### Computed bulk modulus, maximum zone-centre phonon frequency without LO shift, Poisson's ratio and minimum direct gap for crystals that contain selenium

For 11 crystals that contain selenium, the bulk modulus, maximum zone-centre phonon frequency without LO shift, Poisson's ratio and minimum direct gap were calculated with rVV10 using the unnamed code, and the results are collected below.

<table>
<tr><th>crystal</th><th>bulk modulus (GPa)</th><th>max. phonon at Γ, no LO shift (cm⁻¹)</th><th>Poisson's ratio</th><th>minimum direct gap (eV)</th></tr>
<tr><td>H8SeC13 (P2/c)</td><td>13</td><td>3111.13</td><td>0.379</td><td>2.3</td></tr>
<tr><td>Zn2Al2Se5 (P-3m1)</td><td>41</td><td>439.87</td><td>0.291</td><td>0.5</td></tr>
<tr><td>Sc2Se3 (Pnma)</td><td>72</td><td>257.67</td><td>0.291</td><td>0.3</td></tr>
<tr><td>Ge4TeSe2S (Pm)</td><td>27</td><td>272.58</td><td>0.284</td><td>0.7</td></tr>
<tr><td>PtSnSe2S2 (C2/m)</td><td>38</td><td>297.01</td><td>0.263</td><td>0.9</td></tr>
<tr><td>ScSiSe3 (R-3)</td><td>33</td><td>537.58</td><td>0.259</td><td>1.3</td></tr>
<tr><td>GeSnBi4Se8 (C2/m)</td><td>40</td><td>169.00</td><td>0.253</td><td>0.2</td></tr>
<tr><td>Al2Se5 (C2/m)</td><td>23</td><td>425.81</td><td>0.253</td><td>1.4</td></tr>
<tr><td>W3Te5Se (Cm)</td><td>41</td><td>243.37</td><td>0.241</td><td>0.9</td></tr>
<tr><td>MoTeSe (P-6m2)</td><td>45</td><td>315.92</td><td>0.236</td><td>0.5</td></tr>
<tr><td>Mo4Te7Se (P3m1)</td><td>41</td><td>292.92</td><td>0.232</td><td>0.5</td></tr>
</table>

Values of bulk modulus range from 13 GPa for H8SeC13 to 72 GPa for Sc2Se3. Crystals with a higher bulk modulus tend to have a smaller minimum direct gap. MoTeSe runs against this trend: its bulk modulus is higher than that of GeSnBi4Se8 (45 GPa against 40 GPa), yet its minimum direct gap is larger (0.5 eV against 0.2 eV).